I calculated the defect formation energy, maximum shift of a host atom and gap between filled and empty levels of 8 point defects in crystals that contain nitrogen with r2SCAN, using VASP, and collected the results in the following table.

```
crystal	crystal structure	defect	defect formation energy (eV)	max. shift of a host atom (Å)	gap between filled and empty levels (eV)
ScInN2	R-3m	Sc-on-In antisite, cell of 32 atoms	-4.3	0.0	1.473
MgSnN2	R3m	Mg-on-Sn antisite, cell of 28 atoms	0.2	0.1	0.147
ScN	zinc blende	Li interstitial, cell of 33 atoms	0.5	0.1	0.000
Zr3N4	I-43d	Li interstitial, cell of 29 atoms	0.9	0.2	0.000
Sr4MgZnN4	Cmmm	N vacancy (next to 1 Mg), cell of 29 atoms	1.8	0.2	0.000
YScN2	Pmmn	N vacancy (next to 4 Sc and 2 Y), cell of 31 atoms	4.0	0.1	0.000
Ga4InN5	I-4	Ga interstitial, cell of 31 atoms	7.3	1.2	0.160
AlBN2	P3m1	N-on-Al antisite, cell of 36 atoms	7.4	0.3	2.313
```

Across the table, the gap between filled and empty levels did not follow the maximum shift of a host atom in any clear way. The defects were neutral, and their energies were taken for atoms exchanged with the pure elements.